### Computed values for films that contain germanium: work function, surface energy, density of states near the Fermi level and mean nearest-neighbour distance

Using r2SCAN as implemented in the unnamed plane-wave code, the work function, surface energy, density of states near the Fermi level and mean nearest-neighbour distance were computed for 12 films that contain germanium. The table summarizes these values.

| crystal | crystal structure | film | work function (eV) | surface energy (J/m²) | DOS within 0.2 eV of the Fermi level (states/eV per atom) | mean nearest-neighbour distance (Å) |
|---|---|---|---|---|---|---|
| Si2GeC(11-20) | P3m1 | 5.1 Å | 5.18 | 0.760 | 0.397 | 1.9785 |
| NiPdSiGe(100) | Pmn2_1 | 6.7 Å | 4.60 | 1.413 | 0.398 | 2.3130 |
| Ni2SiGe(100) | P2_1 | 9.2 Å | 4.70 | 0.581 | 0.337 | 2.3276 |
| CoGe(100) | C2/m | 11.4 Å | 4.50 | 1.845 | 0.618 | 2.3438 |
| NiPd2IrGe2(010) | P2_1/m | 7.5 Å | 4.85 | 1.631 | 0.452 | 2.4081 |
| VGe2(11-20) | P6_222 | 6.3 Å | 4.21 | 1.349 | 0.570 | 2.5229 |
| W2SiGe(11-20) | P-6m2 | 6.3 Å | 4.36 | 1.700 | 0.344 | 2.5256 |
| HfTiSi2Ge2(110) | F222 | 10.7 Å | 4.06 | 1.902 | 0.416 | 2.5551 |
| LaIrGe3(100) | I4mm | 11.2 Å | 4.01 | 1.047 | 0.340 | 2.5813 |
| CaSiGe(11-20) | R3m | 11.8 Å | 3.10 | 1.018 | 0.193 | 2.6052 |
| Sc5GeTe4(100) | I4/m | 18.2 Å | 3.20 | 0.798 | 0.548 | 2.7587 |
| Th3Ge2(101) | P4/mbm | 3.6 Å | 3.50 | 1.531 | 1.239 | 2.9140 |

The mean nearest-neighbour distance and the work function tend to move in opposite directions: most crystals with a larger mean nearest-neighbour distance have a smaller work function. A case that does not fit is that of NiPd2IrGe2(010) and NiPdSiGe(100). The mean nearest-neighbour distance is 2.4081 Å for NiPd2IrGe2(010) and 2.3130 Å for NiPdSiGe(100), and the work function is 4.85 eV and 4.60 eV, so the crystal with the larger mean nearest-neighbour distance here has the larger work function. A similar mean nearest-neighbour distance does not guarantee a similar work function. For LaIrGe3(100) the two values are 2.5813 Å and 4.01 eV, and for CaSiGe(11-20) they are 2.6052 Å and 3.10 eV.